## Results for crystals of space group P-4m2 that contain antimony: density and lattice parameter a

This table lists the density and lattice parameter a of 10 crystals of space group P-4m2 that contain antimony, calculated with PET-OMat-S+D3(BJ) in UPET. Unlike the other columns, the mean atomic mass is simply worked out from each formula.

| crystal | density (g/cm³) | mean atomic mass (u) | a (Å) |
|---|---|---|---|
| Al2SbP | 3.525 | 51.7 | 4.09 |
| Ga2SbP | 4.992 | 73.0 | 4.09 |
| Ga4Sb2AsP | 5.206 | 78.5 | 4.14 |
| ZrTiCo2Sb2 | 7.981 | 83.4 | 4.19 |
| Ga2SbAs | 5.400 | 84.0 | 4.18 |
| GaAlSb2 | 4.871 | 85.1 | 4.35 |
| InAlSb2 | 5.012 | 96.3 | 4.49 |
| Ga3InSb4 | 5.556 | 101.4 | 4.40 |
| AlGaIn2Sb4 | 5.296 | 101.7 | 4.49 |
| GaInSb2 | 5.580 | 107.0 | 4.48 |

On average, the lattice parameter a is 4.46 Å for the 4 crystals that contain indium and 4.17 Å for the rest. Crystals with a larger lattice parameter a tend to have a higher mean atomic mass as well. InAlSb2 doesn't follow this tendency: its lattice parameter a is larger than that of GaInSb2 (4.49 Å against 4.48 Å), yet its mean atomic mass is lower (96.3 u against 107.0 u).